**Computed formation energy, mean nearest-neighbour distance and density of crystals that contain iron**

We calculate the formation energy, mean nearest-neighbour distance and density of 15 crystals that contain iron with LDA, using VASP, and collect the results in the table below.

| crystal | structure | formation energy (eV/atom) | mean nearest-neighbour distance (Å) | density (g/cm³) |
|---|---|---|---|---|
| Fe4SiGeO8 | F-43m | -1.746 | 1.81 | 5.520 |
| FeCo2NiB4 | Pm | -0.494 | 1.94 | 7.687 |
| SrFe2PbO6 | P4/mmm | -1.933 | 2.04 | 7.809 |
| Li4Fe4Te3SeS4 | P3m1 | -0.492 | 2.22 | 4.769 |
| FeRuSe4 | P2/m | -0.498 | 2.35 | 7.839 |
| MnFeCoSi | F-43m | -0.355 | 2.38 | 7.960 |
| MnFePt | P3m1 | 0.009 | 2.40 | 14.375 |
| TiNbFe4 | P6_3mc | -0.373 | 2.42 | 8.586 |
| FeCo2Ni | P4/mmm | -0.007 | 2.43 | 9.518 |
| MnFeNi6 | P4/mmm | -0.042 | 2.44 | 9.300 |
| MnFe2Ni8Pd | Pmmm | -0.028 | 2.44 | 9.592 |
| FeCoNi4Pt2 | Pmmm | -0.070 | 2.53 | 13.369 |
| Fe3RuSn4 | R3 | 0.056 | 2.58 | 9.939 |
| Fe3Au | Cu3Au type | 0.182 | 2.59 | 12.340 |
| ScTa2Fe | P4/mmm | 0.028 | 2.69 | 11.902 |

The table shows a tendency for the mean nearest-neighbour distance to increase with the formation energy. A comparison of MnFePt and FeCoNi4Pt2 runs against this tendency. MnFePt has the higher formation energy of the two (0.009 eV/atom against -0.070 eV/atom), while its mean nearest-neighbour distance (2.40 Å) is smaller than that of FeCoNi4Pt2 (2.53 Å).

ScTa2Fe has the largest mean nearest-neighbour distance in the table (2.69 Å), and Fe4SiGeO8 has the smallest mean nearest-neighbour distance (1.81 Å). The formation energy barely separates FeCo2NiB4 (-0.494 eV/atom) from FeRuSe4 (-0.498 eV/atom), while the mean nearest-neighbour distance does: 1.94 Å against 2.35 Å.